For 9 crystals of space group R-3m that contain tantalum, the density of states near the Fermi level and Fermi velocity were calculated with PBE using Elk. The results are collected in the following table. Prior to these calculations, all structures had been relaxed using PBEsol. The mean atomic mass is derived from the formula alone and does not come from the calculations.

```
crystal  DOS within 0.2 eV of the Fermi level (states/eV per atom)  mean Fermi velocity (×10⁵ m/s)  mean atomic mass (u)
TiTaSi2                                                       0.60                             4.1                    71
TiTaC2                                                        0.29                             6.8                    63
ZrTaSi2                                                       0.58                             4.3                    82
TaNbC2                                                        0.34                             7.5                    74
TaRu                                                          1.18                             4.3                   141
ZrTaC2                                                        0.28                             7.3                    74
TiTa                                                          1.49                             4.2                   114
HfTaC2                                                        0.27                             7.5                    96
TaVC2                                                         0.41                             4.9                    64
```

The Fermi velocity increases monotonically in the series TiTaC2 6.8 ×10⁵ m/s, ZrTaC2 7.3 ×10⁵ m/s, HfTaC2 7.5 ×10⁵ m/s, in which one element descends through its group. Crystals with a higher Fermi velocity tend to have a lower density of states near the Fermi level. TaNbC2 and ZrTaC2 run against this tendency. TaNbC2 has the higher Fermi velocity of the two (7.5 ×10⁵ m/s against 7.3 ×10⁵ m/s), yet its density of states near the Fermi level is higher (0.34 states/eV per atom against 0.28 states/eV per atom). Averaged over the 5 crystals that contain carbon, the Fermi velocity is 6.8 ×10⁵ m/s. For the others the average is 4.2 ×10⁵ m/s.